For a first look at crystals of space group R-3m, the table shows the band gap, volume per atom, minimum optical phonon frequency and maximum zone-centre phonon frequency without LO shift of 9 of them, as calculated with PBEsol+D3(BJ) in SIESTA.

| crystal | band gap (eV) | volume per atom (Å³) | min. optical phonon at Γ (cm⁻¹) | max. phonon at Γ, no LO shift (cm⁻¹) |
|---|---|---|---|---|
| BaCaC2O6 | 4.3 | 13.6 | −80.5 | 1475.32 |
| BaZnC2O6 | 3.0 | 11.9 | −83.2 | 1433.69 |
| BaCdC2O6 | 2.7 | 13.3 | −92.9 | 1429.26 |
| RbLaF4 | 6.5 | 18.2 | 64.3 | 432.08 |
| LaAgF4 | 2.4 | 15.6 | 46.2 | 409.69 |
| Mg2SeS | 2.0 | 18.4 | 148.5 | 363.74 |
| MgI2 | 3.0 | 31.8 | 70.7 | 287.42 |
| Bi2Te2S | 0.0 | 29.4 | 46.5 | 198.97 |
| Sb2Te3 | 0.0 | 30.6 | 59.1 | 174.89 |

There is a tendency here: a higher maximum zone-centre phonon frequency without LO shift usually goes along with a larger band gap. The trend is not followed by BaZnC2O6 and RbLaF4. The maximum zone-centre phonon frequency without LO shift of BaZnC2O6 is higher (1433.69 cm⁻¹, against 432.08 cm⁻¹ for RbLaF4), while the band gap of BaZnC2O6, at 3.0 eV, is smaller than the 6.5 eV of RbLaF4. A further exception shows up when we compare LaAgF4 with MgI2. Even though LaAgF4 has the higher maximum zone-centre phonon frequency without LO shift of the two (409.69 cm⁻¹ versus 287.42 cm⁻¹), the band gap of LaAgF4 is smaller, with 2.4 eV while MgI2 reaches 3.0 eV.

A quick word on reading this table: a negative phonon frequency here stands for an imaginary frequency. It tells us that the structure is not stable in this form. Keep in mind that calculations like these don't tell us whether all of these crystals can actually be made. Some of them exist only on paper.